The table below lists the mean nearest-neighbour distance, density of states near the Fermi level, formation energy and density of 9 crystals that contain tin, all calculated with r2SCAN in VASP.

| crystal | mean nearest-neighbour distance (Å) | DOS within 0.2 eV of the Fermi level (states/eV per atom) | formation energy (eV/atom) | density (g/cm³) |
|---|---|---|---|---|
| SiGe2Sn (R3m) | 2.465 | 0.02 | 0.09 | 4.9 |
| Ge2Sn (I4_1/amd) | 2.555 | 0.04 | 0.05 | 5.4 |
| HfTaSnO6 (Imm2) | 2.147 | 0.11 | −2.75 | 9.9 |
| SiSnP2 (I-42d) | 2.400 | 0.11 | 0.06 | 4.0 |
| Zn2Sn2TeSe3 (P4/mmm) | 2.867 | 0.21 | −0.33 | 6.3 |
| In4Au3Sn2 (P3m1) | 2.858 | 0.33 | −0.23 | 9.8 |
| GeSnC (P3m1) | 2.214 | 0.36 | 1.51 | 5.4 |
| Ni3Sn2Bi2 (C2/m) | 2.640 | 0.43 | −0.01 | 10.2 |
| Nb3Sn (Cu3Au type) | 2.979 | 0.95 | −0.13 | 8.8 |

There is a general tendency for the density to be lower where the formation energy is higher. Ni3Sn2Bi2 goes against this. Its formation energy is higher than that of Zn2Sn2TeSe3 (−0.01 eV/atom against −0.33 eV/atom), yet its density is higher (10.2 g/cm³ against 6.3 g/cm³). A further exception is found with GeSnC and SiSnP2. Here GeSnC has the higher formation energy (1.51 eV/atom against 0.06 eV/atom), yet its density is higher than that of SiSnP2 (5.4 g/cm³ against 4.0 g/cm³). The formation energy is highest for GeSnC, at 1.51 eV/atom, and lowest for HfTaSnO6, at −2.75 eV/atom.